### Computed mean nearest-neighbour distance and minimum direct gap for a set of crystals that contain germanium

For 17 crystals that contain germanium, the mean nearest-neighbour distance and minimum direct gap were calculated with HSE06, using VASP. The results are gathered in the table below. The mean atomic mass follows from the formula alone, so it is not among the calculated results.

\begin{tabular}{lrrrr}
\hline
crystal & structure & mean nearest-neighbour distance (Å) & mean atomic mass (u) & minimum direct gap (eV) \\
\hline
SiGeO4 & F-43m & 1.6200 & 27.45 & 6.381 \\
SiGeN2O & Cc & 1.6880 & 28.95 & 5.594 \\
Mg2GeO4 & I-42d & 1.8154 & 26.46 & 5.168 \\
HfGeN2O & Cc & 1.8180 & 59.03 & 4.841 \\
ZrGeO4 & I4\_1/a & 1.8290 & 37.98 & 5.994 \\
Ge3N4 & P6\_3/m & 1.8297 & 39.13 & 3.837 \\
Mg2SiGeO6 & C2/m & 1.8665 & 24.53 & 5.736 \\
ZrTi2GeO8 & Cmmm & 1.9329 & 32.30 & 3.584 \\
CdGeN2 & I-42d & 1.9615 & 53.26 & 2.115 \\
CaGe2PbO6 & Fm-3m & 2.0501 & 48.85 & 2.240 \\
Ba6GeO8 & Fm-3m & 2.3562 & 68.31 & 2.169 \\
MgGeP2 & I-42d & 2.3800 & 39.72 & 2.129 \\
Ga2CdGeAs4 & I-42m & 2.4693 & 78.02 & 0.815 \\
CdGeAs2 & I-42d & 2.4965 & 83.72 & 0.475 \\
GeTe2 & P4\_12\_12 & 2.5794 & 109.28 & 1.759 \\
Ge4Te3Se & Pm & 2.7087 & 94.04 & 0.659 \\
GeTe & R3m & 2.8157 & 100.11 & 1.011 \\
\hline
\end{tabular}

The mean nearest-neighbour distance of GeTe, 2.8157 Å, is the largest in the table, while that of SiGeO4, 1.6200 Å, is the smallest. There is a tendency in the table for the minimum direct gap to be smaller where the mean nearest-neighbour distance is larger. The tendency is not without exceptions. Compare Mg2SiGeO6 with HfGeN2O: the mean nearest-neighbour distance of Mg2SiGeO6, 1.8665 Å, is larger than the 1.8180 Å of HfGeN2O, and yet the minimum direct gap of Mg2SiGeO6, 5.736 eV, is larger than that of HfGeN2O, 4.841 eV. The tendency does not hold for GeTe and CdGeAs2 either. Of the two, GeTe has the larger mean nearest-neighbour distance, 2.8157 Å against 2.4965 Å for CdGeAs2, while its minimum direct gap, 1.011 eV, is larger than the 0.475 eV found for CdGeAs2.